For 6 crystals of four elements, we calculated the volume per atom, density and formation energy with PBE+D3(BJ), using GPAW 26.7.0. The results are collected in the table that follows. Only the mean atomic mass does not come from the calculations, since it is determined by the formula.

| crystal | volume per atom (Å³) | density (g/cm³) | formation energy (eV/atom) | mean atomic mass (u) |
|---|---|---|---|---|
| HfSnSeS3 (Cm) | 23.08 | 5.663 | -1.0048 | 78.7 |
| Ta2PdSe2S4 (C2/m) | 19.51 | 7.136 | -0.8620 | 83.8 |
| ReW3Se6S2 (Pm) | 19.02 | 9.283 | -0.5329 | 106.3 |
| AlPSe2S2 (P-4) | 24.77 | 3.129 | -0.4956 | 46.7 |
| Ga4Tl4Se7S (P3m1) | 27.00 | 6.462 | -0.3333 | 105.1 |
| Sn4Te4SeS3 (P3m1) | 26.46 | 6.067 | -0.2448 | 96.7 |

The formation energy ranges from -1.0048 eV/atom for HfSnSeS3 up to -0.2448 eV/atom for Sn4Te4SeS3. Crystals with a higher formation energy tend to have a larger volume per atom as well. Compare ReW3Se6S2 and HfSnSeS3: the formation energy is higher for ReW3Se6S2 (-0.5329 eV/atom, against -1.0048 eV/atom), while the volume per atom is smaller (19.02 Å³, against 23.08 Å³).